Crystals of space group R-3m that contain fluorine: calculated lattice parameter c, band gap, formation energy and mean nearest-neighbour distance

The table below lists the lattice parameter c, band gap, formation energy and mean nearest-neighbour distance of 7 crystals of space group R-3m that contain fluorine. All values were calculated with HSE06 in the unnamed plane-wave code.

```
crystal  c (Å)  band gap (eV)  formation energy (eV/atom)  mean nearest-neighbour distance (Å)
BaNiF6   7.007            4.2                     -2.6252                                1.900
SrNiF6   6.660            4.1                     -2.5817                                1.877
SrReF6   7.243            4.1                     -2.9507                                2.044
CaReF6   7.177            4.1                     -2.8527                                2.027
BaReF6   7.437            4.1                     -3.0104                                2.063
RePbF6   7.292            3.6                     -2.3156                                2.049
BaCoF6   7.164            2.8                     -2.6914                                1.962
```

Every crystal held the same rank in mean nearest-neighbour distance as in lattice parameter c. The lattice parameter c increased steadily down the group in the series CaReF6 7.177 Å, SrReF6 7.243 Å, BaReF6 7.437 Å. A mean lattice parameter c of 7.287 Å was found for the 4 crystals that contain rhenium, and one of 6.944 Å for the rest. The lattice parameter c ranged from 6.660 Å for SrNiF6 to 7.437 Å for BaReF6.